Calculated net spin moments per atom for crystals that contain silver

We calculated the net spin moments per atom of 10 crystals that contain silver with revPBE, using SIESTA, and the results are collected in the table. The crystal structures were relaxed beforehand with PBEsol. The mean atomic mass comes straight from the formula and is not an outcome of the calculations.

```
crystal    structure  mean atomic mass (u)  net moment per atom (μB)
CoAg4           I4/m                    98                      0.00
LuVAg           I4mm                   111                      0.00
MnAgF4         P-43m                    40                      0.00
CoCuAgMo       F-43m                    82                      0.24
K2AgMoBr6      Fm-3m                    76                      0.30
K2CrAgBr6      Fm-3m                    72                      0.30
CoCu3Ag         Imm2                    71                      0.32
CoAgAu2         C2/m                   140                      0.45
Co3Ag3Sn2       P4mm                    92                      0.50
CoAg2      CdI2 type                    92                      0.57
```

Between the mean atomic mass and the net spin moment per atom there is no clear relation in this table. Grouping by whether they contain cobalt, we find a mean net spin moment per atom of 0.35 μB for the 6 that do and 0.15 μB for those that do not.